Density, band gap and c/a ratio across a set of crystals of space group R-3m

Using the unnamed code with PBE, the density, band gap and c/a ratio were calculated for 6 crystals of space group R-3m, and the results are collected in the table below.

| crystal | density (g/cm³) | band gap (eV) | c/a |
|---|---|---|---|
| LuCuSe2 | 7.8 | 1.0 | 4.61 |
| LuAgTe2 | 7.8 | 0.7 | 4.86 |
| YOF | 5.1 | 5.0 | 5.00 |
| TlBiS2 | 7.1 | 0.5 | 5.37 |
| CoPdO2 | 7.8 | 0.0 | 6.23 |
| CoPtO2 | 11.3 | 0.0 | 6.27 |

Among these crystals, the c/a ratio is largest for CoPtO2 (6.27) and smallest for LuCuSe2 (4.61). The band gap and the c/a ratio tend to move in opposite directions, so a larger band gap usually comes with a smaller c/a ratio.

An exception is YOF: its band gap is larger than that of LuCuSe2 (5.0 eV against 1.0 eV), yet its c/a ratio is larger (5.00 against 4.61). Taking only the 3 crystals that contain oxygen, the mean c/a ratio comes out as 5.83, compared with 4.95 for the remaining ones.